Minimum direct gap and electron affinity of films with (010) faces

HSEsol calculations in VASP give the minimum direct gap and electron affinity of the 9 films with (010) faces listed here. Before these calculations, all structures had been relaxed with HSE06.

```
crystal         crystal structure    film  minimum direct gap (eV)  electron affinity (eV)
Al4Sb2AsP(010)                 Cm   6.2 Å                     0.74                    4.94
CaAl2O4(010)               P2_1/m   7.5 Å                     5.38                    1.05
KTlO(010)                    C2/m   3.6 Å                     2.53                    2.14
InAlN2(010)                Pna2_1   6.6 Å                     2.40                    3.83
Sr2MgSb2(010)              Cmc2_1   8.8 Å                     1.34                    2.07
Mg6Se5S(010)                 C2/m  17.2 Å                     1.99                    3.55
Al4GaAsP4(010)                 Cm   3.9 Å                     2.98                    3.57
Ga2O3(010)                   Pbcn  10.0 Å                     2.64                    5.15
NbAlO4(010)              P2_12_12   9.9 Å                     3.90                    3.79
```

Sorting by minimum direct gap leaves the electron affinity without any clear pattern.